The table lists substitution energy and change in volume per atom for 9 gold-doped crystals that contain silicon. All values were calculated with PBE in the unnamed code.

| crystal | crystal structure | defect | substitution energy (eV) | change in volume (%) |
|---|---|---|---|---|
| PdPt5Si3 | C2 | Au-doped, cell of 36 atoms | 1.25 | 0.7 |
| ZrTi2PdSi4 | Pm | Au-doped, cell of 32 atoms | 1.37 | 0.9 |
| Ni5Pt3Si8 | Pm | Au-doped, cell of 32 atoms | 1.64 | 2.3 |
| Co4NiSi10 | C2/m | Au-doped, cell of 30 atoms | 2.15 | 3.4 |
| SrAl2GaSi | P-3m1 | Au-doped, cell of 40 atoms | -0.73 | 0.1 |
| Co3Ni2Si10 | C2/m | Au-doped, cell of 30 atoms | 2.14 | 3.5 |
| Ni2PdPtSi4 | Pm | Au-doped, cell of 32 atoms | 1.90 | 0.8 |
| MgHfSi2O7 | C2 | Au-doped, cell of 44 atoms | 7.10 | 2.1 |
| NiPdSi2 | P2_1/m | Au-doped, cell of 32 atoms | 1.34 | 0.9 |

Sort the rows by change in volume per atom, and the substitution energy mostly rises along with it. Compare Au-doped Co3Ni2Si10 with Au-doped MgHfSi2O7. The change in volume per atom is 3.5 % for Au-doped Co3Ni2Si10 and 2.1 % for Au-doped MgHfSi2O7. The substitution energy is 2.14 eV and 7.10 eV. So Au-doped Co3Ni2Si10 has the larger change in volume per atom and yet the lower substitution energy. The change in volume per atom of Au-doped Co3Ni2Si10 is the largest here, at 3.5 %. That of Au-doped SrAl2GaSi is the smallest, at 0.1 %.

The energies are for neutral defects, with atoms exchanged with the pure elements.